The table lists the elastic constant C33 and Young's modulus of 9 crystals that contain silicon, calculated with MACE-MPA-0 in MACE. Unlike the other columns, the mean atomic mass does not come from the calculations but from the formula.

| crystal | structure | C33 (GPa) | mean atomic mass (u) | Young's modulus (GPa) |
|---|---|---|---|---|
| Si4GeC5 | P3m1 | 504 | 24.5 | 360 |
| ZnSiO3 | R32 | 418 | 28.3 | 207 |
| MoSiN2 | R-3m | 564 | 38.0 | 316 |
| NbCo6Si6 | P6/mmm | 410 | 47.3 | 274 |
| Ti3Co3Si2Sn | P-62m | 270 | 55.0 | 179 |
| Ni6SiGe2 | P-62m | 184 | 58.4 | 173 |
| SiSe2 | I-42d | 41 | 62.0 | 36 |
| Si3Sn13 | P3m1 | 71 | 101.7 | 37 |
| Hf4WSi5 | R-3m | 155 | 103.8 | 122 |

The elastic constant C33 ranges from 41 GPa for SiSe2 to 564 GPa for MoSiN2. Where the elastic constant C33 is higher, the Young's modulus is usually higher too. Compare ZnSiO3 and NbCo6Si6: elastic constant C33 418 GPa and 410 GPa, Young's modulus 207 GPa and 274 GPa. Despite the higher elastic constant C33, ZnSiO3 has the lower Young's modulus.